### Minimum direct gaps of crystals that contain chlorine

For 9 crystals that contain chlorine, minimum direct gaps were calculated with HSE06@PBE in GPAW, and the table gives the results. All calculations use structures relaxed with r2SCAN. The mean atomic mass is not a calculated result but follows from the formula.

| crystal | structure | minimum direct gap (eV) | mean atomic mass (u) |
|---|---|---|---|
| K2SnPbCl6 | P4/mmm | 1.749 | 62 |
| Rb2PbCl6 | Fm-3m | 2.400 | 66 |
| AlCdS2Cl | P2/m | 2.465 | 48 |
| Zn2Ge2N3Cl3 | R3 | 2.485 | 42 |
| K2AgBiCl6 | Fm-3m | 3.906 | 61 |
| NaAgCl2 | P4/mmm | 4.642 | 50 |
| NaYBr2Cl2 | R3m | 5.259 | 57 |
| Cs2Ba2Br3Cl3 | Pmm2 | 5.323 | 89 |
| SrCl2 | fluorite | 6.868 | 53 |

In these data, mean atomic mass does not follow minimum direct gap in any clear way. With minimum direct gap 5.259 eV for NaYBr2Cl2 and 5.323 eV for Cs2Ba2Br3Cl3, the two are close, yet their mean atomic masses differ clearly: 57 u against 89 u. The minimum direct gap is largest for SrCl2 and smallest for K2SnPbCl6.